Using GPAW with LDA, the volume per atom, density of states near the Fermi level, density and formation energy were calculated for 19 crystals that contain lanthanum, and the results are collected below.

```
crystal              volume per atom (Å³)  DOS within 0.2 eV of the Fermi level (states/eV per atom)  density (g/cm³)  formation energy (eV/atom)
LaRu3Si2 (P6/mmm)                    16.0                                                       0.91            8.601                     -0.6187
LaAgPb2 (P4/nmm)                     25.8                                                       0.52           10.635                     -0.4194
La2GaAg4Pb (R-3m)                    21.5                                                       0.30            9.522                     -0.3174
SrLaGe4 (P6/mmm)                     23.4                                                       0.49            6.111                     -0.5928
LaNiPtSi2 (I4mm)                     16.7                                                       0.43            8.916                     -0.9025
LaB3C3 (R3m)                          9.6                                                       0.22            5.135                     -0.1021
La2ZnGaAg4 (R-3m)                    20.6                                                       0.52            8.493                     -0.2140
KLaNb2O6 (I-42m)                     12.4                                                       0.27            6.164                     -3.1478
LaIn3 (Cu3Au type)                   25.1                                                       0.52            8.006                     -0.5459
LaGa3Ag (I-4m2)                      19.3                                                       0.26            7.844                     -0.5657
LaAl2 (cubic Laves)                  21.3                                                       0.64            5.007                     -0.5063
LaRu2Si2 (I4/mmm)                    17.1                                                       0.43            7.736                     -0.8702
LaZn5 (P6/mmm)                       16.7                                                       0.40            7.741                     -0.3101
LaGa3Cu (I-4m2)                      18.1                                                       0.27            7.545                     -0.5511
LaSe (rock salt)                     26.7                                                       0.59            6.770                     -2.0531
La2AlFeO6 (P4/mmm)                   10.6                                                       0.25            7.154                     -3.2019
LaB2C2 (P4/mbm)                      11.1                                                       0.19            5.515                     -0.4744
LaGa3Au (I-4m2)                      19.4                                                       0.26            9.345                     -0.6877
LaB6 (Pm-3m)                          9.8                                                       0.13            4.917                     -0.5689
```

Density of states near the Fermi level and volume per atom broadly go together in this set, with a higher density of states near the Fermi level usually matched by a larger volume per atom. LaRu3Si2 and La2GaAg4Pb run against this tendency. The density of states near the Fermi level of LaRu3Si2 is higher (0.91 states/eV per atom against 0.30 states/eV per atom), yet its volume per atom is smaller (16.0 Å³ against 21.5 Å³). Not all of the crystals considered here are necessarily obtainable, as calculations of this kind cannot show this. Some exist only as computed structures.